# Calculated elastic constant C44, band gap, Young's modulus and Debye temperature for crystals of three elements

For 7 crystals of three elements, elastic constant C44, band gap, Young's modulus and Debye temperature were calculated with GFN1-xTB in tblite, and the table gives the results.

```
crystal           C44 (GPa)  band gap (eV)  Young's modulus (GPa)  elastic Debye temperature (K)
Ag3AuCl4 (P-43m)       7.47            1.9                  15.60                         117.03
AgW3S3 (P6_3/m)       16.01            0.0                  77.52                         213.43
NbSi3C4 (P-4m2)       83.73            0.0                 210.27                         662.48
GeSnC8 (R3m)          58.66            0.0                 306.71                         741.54
B6As5N (P31m)        122.36            2.1                 354.32                         765.74
InB3N4 (P-43m)       142.58            3.8                 318.22                         807.01
Si5SnN8 (F-43m)      146.53            3.0                 325.02                         830.40
```

- Broadly, band gap rises with elastic constant C44.
- The tendency fails for NbSi3C4 and Ag3AuCl4: elastic constant C44 83.73 GPa against 7.47 GPa, band gap 0.0 eV against 1.9 eV. The crystal with the higher elastic constant C44, NbSi3C4, has the smaller band gap.
- Split by whether they contain nitrogen, the crystals give mean band gaps of 3.0 eV for the 3 that do and 0.5 eV for the others.